## Calculated Poisson's ratio and elastic constant C11 for a set of crystals that contain cobalt

For 16 crystals that contain cobalt, Poisson's ratio and elastic constant C11 were calculated with PBE in the unnamed code and are tabulated below.

| crystal | structure | Poisson's ratio | C11 (GPa) |
|---|---|---|---|
| FeCo3 | Cu3Au type | 0.313 | 264.26 |
| AlCo2O4 | spinel | 0.329 | 278.14 |
| VCo2Si | Heusler | 0.316 | 291.43 |
| TiMnCo2 | Heusler | 0.298 | 241.81 |
| CdCo6Ge6 | P6/mmm | 0.317 | 263.16 |
| Eu3CoO4 | Pm-3m | 0.279 | 209.69 |
| Mn2CoSi | F-43m | 0.297 | 290.43 |
| MnCo2Si | Heusler | 0.287 | 316.98 |
| TiCo2Mo | Heusler | 0.343 | 258.23 |
| Al2Co | I4/mmm | 0.306 | 170.55 |
| ZrCoP2 | P4/nmm | 0.274 | 276.25 |
| NbAlCo2 | P4/mmm | 0.295 | 301.63 |
| FeCo | CsCl type | 0.290 | 267.21 |
| Al2CoRu | P4/mmm | 0.248 | 302.45 |
| Fe4Co3Ni | I4/mmm | 0.345 | 323.59 |
| CoO | R-3m | 0.330 | 248.04 |

The Poisson's ratio is highest for Fe4Co3Ni, at 0.345, and lowest for Al2CoRu, at 0.248. No clear trend links the elastic constant C11 to the Poisson's ratio for these crystals.